Results: band gaps of crystals of space group I-4

The values of band gaps shown here for 13 crystals of space group I-4 come from r2SCAN calculations carried out in GPAW. The mean atomic mass is not a calculated result. It follows directly from the chemical formula.

| crystal | mean atomic mass (u) | band gap (eV) |
|---|---|---|
| Sc2TaVO8 | 37 | 2.808 |
| KLaZrTiO6 | 41 | 3.087 |
| ZrHfNbAlO8 | 43 | 3.387 |
| Hf2NbAlO8 | 50 | 3.449 |
| LuV2BiO8 | 51 | 2.592 |
| BaSrHfSnO6 | 62 | 4.894 |
| HfSn5N8 | 63 | 0.784 |
| Cd2GeSnAs4 | 89 | 0.000 |
| GaIn4As5 | 90 | 0.217 |
| InTlCu2Se4 | 95 | 0.000 |
| ZnBePb2As4 | 99 | 0.000 |
| Cu2HgSiTe4 | 108 | 0.499 |
| Cu2HgGeTe4 | 114 | 0.000 |

Of the crystals in the table, 6 contain oxygen. Their mean band gap is 3.369 eV, while that of the others is 0.214 eV. There is a general tendency here: where the band gap is larger, the mean atomic mass is usually lower. Comparing BaSrHfSnO6 and Sc2TaVO8 shows an exception. The band gap is larger for BaSrHfSnO6 (4.894 eV) than for Sc2TaVO8 (2.808 eV). The mean atomic mass, however, is higher for BaSrHfSnO6 (62 u) than for Sc2TaVO8 (37 u).